Table of density of states near the Fermi level, formation energy and volume per atom, crystals that contain tantalum

For 20 crystals that contain tantalum, the density of states near the Fermi level, formation energy and volume per atom were calculated in ABINIT with LDA. The results are tabulated here.

```
crystal            DOS within 0.2 eV of the Fermi level (states/eV per atom)  formation energy (eV/atom)  volume per atom (Å³)
Ta3Sn (Pm-3n)                                                           1.18                      −0.070                 17.70
Ta3Sb (Pm-3n)                                                           0.33                      −0.140                 17.49
Ta3Au (Pm-3n)                                                           1.34                      −0.095                 16.83
TaNbMo2 (Heusler)                                                       0.57                      −0.167                 15.96
TaAl3 (P4/mmm)                                                          0.41                      −0.106                 15.96
TaAl (Cmmm)                                                             0.35                      −0.228                 15.88
TaW3 (Cmmm)                                                             0.38                      −0.068                 15.71
TaMo3 (Cmmm)                                                            0.47                      −0.079                 15.52
TaNbRu2 (P4/mmm)                                                        0.83                      −0.263                 15.24
TaNbNi2 (P4/mmm)                                                        0.93                      −0.192                 13.42
TaN (zinc blende)                                                       0.64                      −1.062                 12.76
Zr2TaC2N (P-3m1)                                                        0.28                      −1.336                 11.56
Hf2TaC2N (P-3m1)                                                        0.24                      −1.412                 11.18
Ta2NbN3 (P-6m2)                                                         0.08                      −1.618                 10.40
TaN (WC type)                                                           0.04                      −1.632                 10.36
TiTaC2 (P4/mmm)                                                         0.29                      −0.901                 10.23
Ta2MoN3 (P-6m2)                                                         0.38                      −1.307                 10.17
Ti2TaC2N (P-3m1)                                                        0.34                      −1.328                  9.85
Ta2VN3 (P-6m2)                                                          0.10                      −1.587                  9.70
TaVN2 (P-6m2)                                                           0.11                      −1.580                  9.34
```

Of all entries, Ta3Au shows the highest density of states near the Fermi level (1.34 states/eV per atom) and TaN (WC type) the lowest density of states near the Fermi level (0.04 states/eV per atom). Where the formation energy is higher, the density of states near the Fermi level is usually higher too.

TaW3 runs against this: its formation energy is higher than that of TaNbNi2 (−0.068 eV/atom against −0.192 eV/atom), yet its density of states near the Fermi level is lower (0.38 states/eV per atom against 0.93 states/eV per atom). Along Ti2TaC2N 0.34 states/eV per atom, Zr2TaC2N 0.28 states/eV per atom, Hf2TaC2N 0.24 states/eV per atom, one element moves down its group and the density of states near the Fermi level drops each time. The 9 crystals that contain nitrogen have a mean density of states near the Fermi level of 0.25 states/eV per atom, the others one of 0.64 states/eV per atom.